This table gives computed band gaps for 14 crystals of space group Pm. The calculations used PBEsol+D3(BJ) as implemented in GPAW 26.7.0. Before computing these properties, we relaxed each structure with PBE. Unlike the other columns, the mean atomic mass comes from the formula.

```
crystal        band gap (eV)  mean atomic mass (u)
GaIn3Sb4                0.00                 112.7
InCuAgSn                0.00                 101.2
Cd4TeSeS2               0.15                  90.0
AlGaIn2Sb2As2           0.00                  90.0
Ga6Sb3As2P              0.00                  80.4
Zn4TeSe2S               0.54                  72.4
Si4GeSnAs8              0.00                  64.5
CaZnCd2O4               0.62                  49.3
B4Sb2AsP                0.46                  49.1
Si4GeSnP8               0.00                  39.4
SiGeSn2O8               1.13                  38.8
Cs2AsPH4O8              4.07                  31.5
Al7InN8                 2.48                  26.0
Al7GaN8                 3.65                  23.2
```

Averaged over the 3 crystals that contain aluminium, the band gap is 2.04 eV. The other crystals give a mean of 0.63 eV. A higher mean atomic mass usually goes with a smaller band gap in this set. The trend does not hold for Zn4TeSe2S and Si4GeSnP8. Zn4TeSe2S has a mean atomic mass of 72.4 u, which is higher than the 39.4 u of Si4GeSnP8. Its band gap of 0.54 eV is still larger than the 0.00 eV of Si4GeSnP8.

With PBEsol+D3(BJ), calculated band gaps tend to fall below measured values.